## Results: density, maximum atomic spin moment and volume per atom of crystals of space group P-6m2

This section reports the density, maximum atomic spin moment and volume per atom of 10 crystals of space group P-6m2. The values were calculated with the unnamed code, using PBEsol.

\begin{tabular}{lrrr}
\hline
crystal & density (g/cm³) & max. spin moment of an atom (μB) & volume per atom (Å³) \\
\hline
Ti2Co2SiGe & 6.6 & 1.1 & 13.161 \\
Mn2TeSe & 6.7 & 3.8 & 19.604 \\
Eu6ZnIn & 7.5 & 7.0 & 30.046 \\
Co2Ni2SiGe & 8.6 & 0.2 & 10.848 \\
Co3Ge2 & 8.6 & 0.8 & 12.460 \\
Co3Cu5 & 8.6 & 1.6 & 11.929 \\
GaFe6Sn & 8.8 & 2.2 & 12.370 \\
Fe3Mo3Sn2 & 9.4 & 2.2 & 15.265 \\
TiTaCN & 10.1 & 0.3 & 10.521 \\
Co3Pd & 10.1 & 1.8 & 11.636 \\
\hline
\end{tabular}

The maximum atomic spin moments roughly follow the volumes per atom, with the larger maximum atomic spin moments found mostly among the crystals of larger volume per atom. A counterexample is Co3Ge2, whose volume per atom (12.460 Å³) is larger than that of Co3Pd (11.636 Å³) but whose maximum atomic spin moment (0.8 μB) is smaller than the value for Co3Pd (1.8 μB). The smallest volume per atom was calculated for TiTaCN, 10.521 Å³, whereas Eu6ZnIn reaches the largest volume per atom in the set, 30.046 Å³.